Calculations with PBEsol, run in Quantum ESPRESSO, gave the maximum atomic spin moment and formation energy of 11 crystals of space group Cmmm that contain fluorine, which are listed in the table. No calculation was needed for the mean atomic mass, which followed from the formula.

```
crystal    max. spin moment of an atom (μB)  formation energy (eV/atom)  mean atomic mass (u)
ZnCuF4                                  0.7                     -1.8629                 34.15
CrNF                                    2.0                     -1.0447                 28.33
Li2MnF6                                 2.3                     -2.5903                 20.31
MnCrN2F2                                2.7                     -0.9737                 28.82
MnNF                                    2.8                     -0.8611                 29.31
NaMnF4                                  3.1                     -2.5479                 25.65
Mg3FeF8                                 3.4                     -3.1098                 23.40
FeNiF4                                  3.5                     -1.7516                 31.75
FeAgF4                                  3.7                     -1.7189                 39.95
MnZnCl2F2                               4.0                     -1.6346                 38.20
Li2MnF4                                 4.1                     -2.6366                 20.69
```

The maximum atomic spin moment ranged from 0.7 μB for ZnCuF4 to 4.1 μB for Li2MnF4, so these two crystals had the smallest and the largest maximum atomic spin moment in the set. Comparing the maximum atomic spin moment with the formation energy gave no clear pattern for the crystals in the table.